# A look at change in volume per atom, density of states near the Fermi level and substitution energy in point defects in crystals that contain cobalt

Here 11 point defects in crystals that contain cobalt are set side by side by their change in volume per atom, density of states near the Fermi level and substitution energy. Every value was computed with r2SCAN using the unnamed plane-wave code.

<table>
<tr><th>crystal</th><th>crystal structure</th><th>defect</th><th>change in volume (%)</th><th>DOS within 0.4 eV of the Fermi level (states/eV per atom)</th><th>substitution energy (eV)</th></tr>
<tr><td>CoNi3Si4</td><td>R3</td><td>C-doped, cell of 32 atoms</td><td>-1.2</td><td>0.31</td><td>3.9</td></tr>
<tr><td>Fe2Co3Ge</td><td>P-3m1</td><td>Ni-doped, cell of 36 atoms</td><td>-0.2</td><td>0.36</td><td>0.6</td></tr>
<tr><td>FeCoNi2B4</td><td>Pm</td><td>Mn-doped, cell of 32 atoms</td><td>0.2</td><td>0.40</td><td>-0.2</td></tr>
<tr><td>HfCoNiSi2</td><td>C2/m</td><td>Al-doped, cell of 30 atoms</td><td>0.8</td><td>0.59</td><td>1.0</td></tr>
<tr><td>Ti3Co2NiSi3</td><td>Amm2</td><td>Hf-doped, cell of 36 atoms</td><td>1.0</td><td>0.65</td><td>0.1</td></tr>
<tr><td>CoMo3B3</td><td>Cmcm</td><td>Pd-doped, cell of 42 atoms</td><td>1.4</td><td>0.43</td><td>1.2</td></tr>
<tr><td>Co2PdPtSi4</td><td>Pm</td><td>Zn-doped, cell of 32 atoms</td><td>1.4</td><td>0.26</td><td>2.0</td></tr>
<tr><td>TiCo2</td><td>cubic Laves</td><td>Ir-doped, cell of 24 atoms</td><td>2.1</td><td>1.32</td><td>-0.8</td></tr>
<tr><td>Co2NiSi6</td><td>P-3m1</td><td>In-doped, cell of 36 atoms</td><td>2.3</td><td>0.24</td><td>1.6</td></tr>
<tr><td>Co2B</td><td>I4/mcm</td><td>P-doped, cell of 24 atoms</td><td>2.9</td><td>0.70</td><td>0.3</td></tr>
<tr><td>CoTe2</td><td>Pnnm</td><td>Cd-doped, cell of 24 atoms</td><td>5.4</td><td>0.69</td><td>0.6</td></tr>
</table>

Broadly speaking, a higher density of states near the Fermi level goes hand in hand with a lower substitution energy in this table. Not every crystal follows suit. Although Cd-doped CoTe2 exceeds Mn-doped FeCoNi2B4 in density of states near the Fermi level, with 0.69 states/eV per atom against 0.40 states/eV per atom, its substitution energy of 0.6 eV is higher than that of Mn-doped FeCoNi2B4, which is -0.2 eV. Among the 5 entries that contain silicon, the mean substitution energy is 1.7 eV, while for the others it is 0.3 eV.

These are neutral defects, and their energies are measured against the pure elements with which atoms are exchanged.